### Density, density of states near the Fermi level, formation energy and mean nearest-neighbour distance of crystals of two elements from calculation

For 9 crystals of two elements, the density, density of states near the Fermi level, formation energy and mean nearest-neighbour distance listed here were calculated with PBEsol, using CP2K.

| crystal | structure | density (g/cm³) | DOS within 0.2 eV of the Fermi level (states/eV per atom) | formation energy (eV/atom) | mean nearest-neighbour distance (Å) |
|---|---|---|---|---|---|
| TaN | rock salt | 15.617 | 0.4 | −1.2058 | 2.18 |
| TaO | rock salt | 15.048 | 0.6 | −1.1052 | 2.21 |
| VS | NiAs type | 5.375 | 0.7 | −1.1186 | 2.36 |
| Al3Ru2 | P6_3/mmc | 6.042 | 0.5 | −0.1216 | 2.45 |
| PtGe2 | Pnnm | 10.479 | 0.4 | −0.3825 | 2.52 |
| LaGa6 | Pm-3m | 4.666 | 0.5 | 0.2973 | 2.55 |
| VSe | NiAs type | 6.301 | 0.8 | −0.5114 | 2.58 |
| RhRu | CsCl type | 12.059 | 2.0 | 0.5634 | 2.63 |
| IrPb | R-3m | 16.496 | 0.8 | 0.8703 | 2.88 |

Between TaN and IrPb lies the full spread in formation energy, from −1.2058 eV/atom to 0.8703 eV/atom. Where the mean nearest-neighbour distance is larger, the formation energy is usually higher too. For VSe, the mean nearest-neighbour distance of 2.58 Å exceeds the 2.45 Å of Al3Ru2, yet its formation energy is lower, −0.5114 eV/atom against −0.1216 eV/atom, contrary to the trend.